Here you find 9 crystals that contain sulfur with their volume per atom, band gap and density, each calculated with mBEEF in VASP.

| crystal | structure | volume per atom (Å³) | band gap (eV) | density (g/cm³) |
|---|---|---|---|---|
| AlAgS2 | P6_3/mmc | 19.75 | 2.413 | 4.181 |
| CdS | rock salt | 20.65 | 0.839 | 5.809 |
| GaAuSnS4 | I-4 | 24.16 | 1.253 | 5.044 |
| Ca2SeS | P-4m2 | 34.07 | 3.873 | 2.330 |
| GeSeS | P4/mbm | 20.87 | 0.000 | 4.870 |
| GaAg2BSe2S2 | C2 | 20.56 | 1.754 | 5.234 |
| Cs4SeS | R-3m | 49.14 | 2.356 | 3.620 |
| SnSeS | P4/mbm | 24.40 | 0.000 | 5.212 |
| Mg2Cd3S5 | I-4m2 | 24.43 | 2.654 | 3.712 |

Cs4SeS has the largest volume per atom in the table, 49.14 Å³, and AlAgS2 has the smallest, 19.75 Å³. In general, a higher density goes with a smaller volume per atom in this table.

Compare SnSeS and AlAgS2: the density is 5.212 g/cm³ for SnSeS and 4.181 g/cm³ for AlAgS2, while the volume per atom is 24.40 Å³ and 19.75 Å³. So SnSeS has the higher density but a larger volume per atom. The heavier atoms of SnSeS explain why it is denser than AlAgS2 despite its larger volume per atom. Its mean atomic mass is 76.58 u, compared with 49.74 u for AlAgS2.